**Crystals of space group Imm2: maximum zone-centre phonon frequency without LO shift and formation energy**

Each of the 9 crystals of space group Imm2 in this table has its maximum zone-centre phonon frequency without LO shift and formation energy given, calculated with PET-OMat-S+D3(BJ) in UPET 0.3.1.

```
crystal	max. phonon at Γ, no LO shift (cm⁻¹)	formation energy (eV/atom)
Ge3Sn3N8	805	0.00
AlGa4In2Sb7	325	-0.06
In3AsP2	324	-0.18
Cd2HgTe2S	237	-0.31
Zr3Ge3N8	846	-0.75
WMo3S8	459	-1.00
Zr3Si3N8	876	-1.17
CsRbIn2BrCl5	244	-1.67
CsRbAl2BrCl5	316	-1.72
```

Between the maximum zone-centre phonon frequency without LO shift and the formation energy there is no clear pattern here.